**Computed c-axis Drude plasma energy, c-axis product of resistivity and mean free path, density of states near the Fermi level and density of crystals of three elements**

For 18 crystals of three elements, the table gives the c-axis Drude plasma energy, c-axis product of resistivity and mean free path, density of states near the Fermi level and density as calculated with r2SCAN. The calculations were run in the unnamed plane-wave code.

| crystal | c-axis Drude plasma energy (eV) | c-axis product of resistivity and mean free path (×10⁻¹⁶ Ω m²) | DOS within 0.2 eV of the Fermi level (states/eV per atom) | density (g/cm³) |
|---|---|---|---|---|
| CaCuO2 (P4/mmm) | 0.58 | 958.7 | 0.171 | 4.84 |
| InNi2Cu (P4/mmm) | 5.57 | 10.7 | 0.351 | 9.51 |
| PtRhMo2 (P4mm) | 4.31 | 17.6 | 0.603 | 13.53 |
| NbWGe4 (P4/mmm) | 2.62 | 44.0 | 0.283 | 10.06 |
| NbSiC (P4/nmm) | 10.57 | 3.9 | 0.443 | 6.19 |
| TaNbN2 (P4/mmm) | 9.80 | 5.2 | 0.454 | 11.74 |
| TiWSi (P3m1) | 2.29 | 45.9 | 0.468 | 9.01 |
| Sc2GeTe (R-3m) | 2.05 | 66.2 | 0.138 | 5.15 |
| Cu2AgPt (I4/mmm) | 7.22 | 8.9 | 0.257 | 12.92 |
| Sc2GaAg (P4/mmm) | 4.43 | 12.4 | 0.765 | 5.72 |
| TaAl3Ru2 (P4mm) | 1.96 | 46.2 | 0.330 | 8.93 |
| HfNbN (P4/nmm) | 4.27 | 13.2 | 0.446 | 11.24 |
| ZrMoSi2 (R-3m) | 2.44 | 36.2 | 0.572 | 5.81 |
| YNi2P2 (I4/mmm) | 4.56 | 12.7 | 0.292 | 6.40 |
| Ti2MoN3 (I4/mmm) | 4.89 | 12.2 | 0.487 | 6.68 |
| Al2CuRu (P4/mmm) | 5.05 | 12.8 | 0.280 | 6.92 |
| BaZn3Ga (I4mm) | 4.94 | 16.6 | 0.535 | 6.11 |
| BaAlGe (P-6m2) | 2.45 | 42.5 | 0.479 | 4.60 |

The c-axis Drude plasma energy ranges from 0.58 eV for CaCuO2 to 10.57 eV for NbSiC. As a rule, a larger c-axis product of resistivity and mean free path goes with a lower c-axis Drude plasma energy in this table, with some exceptions. Compare BaZn3Ga and Sc2GaAg: the c-axis product of resistivity and mean free path is larger for BaZn3Ga (16.6 ×10⁻¹⁶ Ω m², against 12.4 ×10⁻¹⁶ Ω m²), but the c-axis Drude plasma energy is higher (4.94 eV, against 4.43 eV). For the 4 crystals that contain niobium, the average c-axis Drude plasma energy is 6.82 eV. For all the others it is 3.77 eV.